Below are the change in volume per atom and distance to the site's neighbours of 16 point defects in crystals that contain gallium, all calculated in UPET at the PET-OMat-S level.

```
crystal	crystal structure	defect	change in volume (%)	mean distance to neighbours (Å)
Al3Ga2InN6	Cm	Zn-doped, cell of 48 atoms	-1.0	2.047
GaAgO2	R-3m	14.3% Hg	1.1	2.189
GaAlN2	P3m1	Cd-doped, cell of 36 atoms	2.3	2.192
ZnGa2O4	spinel	Cd-doped, cell of 28 atoms	3.2	2.229
AlGa2PN2	Cm	As-doped, cell of 36 atoms	0.8	2.335
Al4GaInN6	Cm	16.7% S	11.7	2.366
Al2GaP3	P3m1	11.1% Ge	-0.1	2.374
CaGaN	P4/nmm	Mg-doped, cell of 24 atoms	-2.7	2.398
Al2GaInP4	P3m1	6.25% Si	1.1	2.415
Sc3GaN4	P4/mmm	6.25% Si	6.3	2.453
Ga7Sb3As3P	P1	Si-doped, cell of 28 atoms	-0.1	2.504
AlGa2InP4	P-42m	Hg-doped, cell of 32 atoms	1.4	2.558
GaIn2P3	P3m1	Cd-doped, cell of 36 atoms	1.0	2.608
GaInS3	R3c	Pb-doped, cell of 30 atoms	2.0	2.816
GaCuTe2	I-42d	12.5% Sn, +2% biaxial strain in the (001) plane	1.5	2.893
GaBi	P4/nmm	25% Cd	0.5	3.238
```

The distance to the site's neighbours does not follow the change in volume per atom in any clear way here. For the 6 crystals that contain nitrogen, the distance to the site's neighbours averages 2.299 Å. For the others it averages 2.582 Å.